# Results: change in volume per atom and distance to the site's neighbours of zirconium-doped crystals

This section reports the change in volume per atom and distance to the site's neighbours of 9 zirconium-doped crystals. The values were calculated with MACE, using MACE-MPA-0.

```
crystal    crystal structure                                                             defect  change in volume (%)  mean distance to neighbours (Å)
YSc2InN4                P4mm                                         Zr-doped, cell of 32 atoms                   0.4                            2.295
TiC                rock salt                                         Zr-doped, cell of 32 atoms                   2.0                            2.240
Ti                       hcp                                         Zr-doped, cell of 36 atoms                   0.8                            2.955
ScAlGa2O6                 R3                                         Zr-doped, cell of 40 atoms                   0.8                            2.129
MgTiB2O6                 R-3                                         Zr-doped, cell of 40 atoms                   2.3                            2.116
Sc5Ge3              P6_3/mcm                                         Zr-doped, cell of 32 atoms                  −0.3                            2.876
TiNbB2                  Amm2                                         Zr-doped, cell of 28 atoms                   1.8                            2.476
Sc2C               CdI2 type                                         Zr-doped, cell of 27 atoms                  −0.6                            2.233
SnSiO4                  Cmmm  Zr-doped, +2% biaxial strain in the (001) plane, cell of 24 atoms                   0.1                            2.082
```

No tendency linking the change in volume per atom to the distance to the site's neighbours could be identified from these data. Of the crystals listed, Zr-doped MgTiB2O6 has the largest change in volume per atom, 2.3 %, and Zr-doped Sc2C has the smallest change in volume per atom, −0.6 %. Separating the 4 crystals that contain titanium from the others gives mean changes in volume per atom of 1.7 % and 0.1 %, respectively.